The elastic constant C44, bulk modulus and volume per atom of 7 crystals of four elements were computed with GPAW, using PBEsol, and are shown in the following table.

\begin{tabular}{lrrrr}
\hline
crystal & structure & C44 (GPa) & bulk modulus (GPa) & volume per atom (Å³) \\
\hline
CsNaGeBr6 & F-43m & 3.5 & 13.8 & 35.3 \\
CsKPtF6 & F-43m & 8.1 & 17.4 & 18.4 \\
KSr2AsI2 & P-6m2 & 13.7 & 23.9 & 37.0 \\
LiCrPBr & P3m1 & 24.4 & 54.1 & 17.5 \\
Sr2SnPbO6 & Fm-3m & 54.6 & 138.4 & 14.2 \\
ZrHfSiC & P4/mmm & 65.5 & 163.0 & 15.7 \\
TiIrWMo & F-43m & 123.2 & 277.4 & 15.0 \\
\hline
\end{tabular}

On the whole, a larger volume per atom goes together with a lower bulk modulus in this table. Compare KSr2AsI2 with CsNaGeBr6. The volume per atom of KSr2AsI2 is larger (37.0 Å³ against 35.3 Å³), while its bulk modulus is higher (23.9 GPa against 13.8 GPa), contrary to the tendency. Of the crystals in the table, KSr2AsI2 has the largest volume per atom (37.0 Å³) and Sr2SnPbO6 the smallest (14.2 Å³).